### Comparison of net spin moments per atom across crystals of space group P-3m1

Calculations with PBE in FLEUR gave the net spin moments per atom of the 16 crystals of space group P-3m1 shown below. The crystal structures were relaxed beforehand with PBEsol. The mean atomic mass is not a computed result. It follows from the chemical formula.

```json
[
  {"crystal": "CrFeBi2", "net moment per atom (μB)": 1.162, "mean atomic mass (u)": 131.5},
  {"crystal": "HfCrSb2", "net moment per atom (μB)": 0.681, "mean atomic mass (u)": 118.5},
  {"crystal": "MnCdTe2", "net moment per atom (μB)": 1.181, "mean atomic mass (u)": 105.6},
  {"crystal": "Fe2Pt", "net moment per atom (μB)": 1.932, "mean atomic mass (u)": 102.3},
  {"crystal": "Ho2TeO2", "net moment per atom (μB)": 1.527, "mean atomic mass (u)": 97.9},
  {"crystal": "ZrCrSb2", "net moment per atom (μB)": 0.722, "mean atomic mass (u)": 96.7},
  {"crystal": "Nd2TeO2", "net moment per atom (μB)": 1.202, "mean atomic mass (u)": 89.6},
  {"crystal": "TiCrSb2", "net moment per atom (μB)": 0.489, "mean atomic mass (u)": 85.8},
  {"crystal": "Gd2SeO2", "net moment per atom (μB)": 2.800, "mean atomic mass (u)": 85.1},
  {"crystal": "Co6Ir", "net moment per atom (μB)": 1.408, "mean atomic mass (u)": 78.0},
  {"crystal": "Co3Pd", "net moment per atom (μB)": 1.331, "mean atomic mass (u)": 70.8},
  {"crystal": "CrFeSe2", "net moment per atom (μB)": 0.003, "mean atomic mass (u)": 66.4},
  {"crystal": "Co6Pd", "net moment per atom (μB)": 1.434, "mean atomic mass (u)": 65.7},
  {"crystal": "Mn3Ga2Co6Sn", "net moment per atom (μB)": 1.098, "mean atomic mass (u)": 64.7},
  {"crystal": "MnFe2Ni9", "net moment per atom (μB)": 1.196, "mean atomic mass (u)": 57.9},
  {"crystal": "Al2Ni9Ge", "net moment per atom (μB)": 0.112, "mean atomic mass (u)": 54.6}
]
```

The data give no clear trend of net spin moment per atom with mean atomic mass. The 3 crystals that contain oxygen have a mean net spin moment per atom of 1.843 μB, against 0.981 μB for the others.